**Formation energy and volume per atom across crystals that contain cadmium, calculated values**

The formation energy and volume per atom of 17 crystals that contain cadmium are tabulated below. I obtained them from calculations with PBE, carried out in the unnamed code. I derived the mean atomic mass from each formula. It is not an output of the calculations.

| crystal | structure | formation energy (eV/atom) | volume per atom (Å³) | mean atomic mass (u) |
|---|---|---|---|---|
| CdAuPb8 | C222 | 0.02 | 31.020 | 196.70 |
| Cd4Pt3 | C2/m | -0.21 | 21.055 | 147.84 |
| CdPbTe2 | P-4m2 | -0.31 | 42.461 | 143.70 |
| CdHg4TeSe4 | Imm2 | -0.27 | 31.705 | 135.83 |
| CdHg5Se5S | Pm | -0.27 | 29.856 | 128.52 |
| Cd3Ni2AgPtSn3 | Pm | -0.13 | 19.958 | 111.37 |
| Cd6As3P | R-3m | 0.08 | 26.309 | 93.02 |
| Cd5Te2S3 | R3m | -0.53 | 29.873 | 91.34 |
| YCd4SbS4 | P4/mmm | -0.64 | 25.304 | 78.85 |
| Tl2Cd2CuO6 | I4/mmm | -0.57 | 14.089 | 72.10 |
| Cd2BrCl3 | P-6m2 | -0.93 | 31.844 | 68.51 |
| ZnCdSn2O4 | Cm | -1.14 | 18.639 | 59.90 |
| Zn2CdO3 | Cm | -1.25 | 13.730 | 48.53 |
| CdCu3O4 | Pm | -0.51 | 12.452 | 45.88 |
| AlCd2O4 | spinel | -1.45 | 12.753 | 45.11 |
| Mg2ZnCdO4 | R3m | -1.88 | 10.714 | 36.30 |
| Mg3CdCu4O8 | Amm2 | -1.33 | 11.881 | 35.47 |

Sorting the table by volume per atom puts most crystals in a similar order by mean atomic mass, so a larger volume per atom usually means a higher mean atomic mass. One exception is Cd2BrCl3: its volume per atom is larger than that of Cd4Pt3 (31.844 Å³ against 21.055 Å³), yet its mean atomic mass is lower (68.51 u against 147.84 u).